### Volume per atom, density and formation energy across crystals of space group Cmcm

The table lists volume per atom, density and formation energy for 7 crystals of space group Cmcm, calculated with MACE-MPA-0+D3(BJ) in MACE. Atomic masses were taken from the formulas. They are not calculation output.

| crystal | mean atomic mass (u) | volume per atom (Å³) | density (g/cm³) | formation energy (eV/atom) |
|---|---|---|---|---|
| CaAgPO4 | 34.7 | 13.00 | 4.43 | -2.40 |
| CaLi2Nb2O7 | 29.3 | 11.74 | 4.15 | -2.81 |
| SiPbO3 | 56.7 | 11.38 | 8.27 | -2.02 |
| MgGeO3 | 29.0 | 9.20 | 5.23 | -2.26 |
| LaAlO3 | 42.8 | 14.77 | 4.81 | -3.52 |
| MgAgPO4 | 32.4 | 11.34 | 4.75 | -2.19 |
| SrAgPO4 | 41.5 | 14.25 | 4.83 | -2.37 |

Volume per atom ranges from 9.20 Å³ for MgGeO3 to 14.77 Å³ for LaAlO3. The table shows volume per atom falling as formation energy rises. Crystals with a higher formation energy mostly have a smaller volume per atom. An exception: SiPbO3 has a higher formation energy than MgGeO3 (-2.02 eV/atom, -2.26 eV/atom), while its volume per atom of 11.38 Å³ is larger than the 9.20 Å³ of MgGeO3. In the series MgAgPO4 11.34 Å³, CaAgPO4 13.00 Å³, SrAgPO4 14.25 Å³, each step down the group gives a higher value of volume per atom.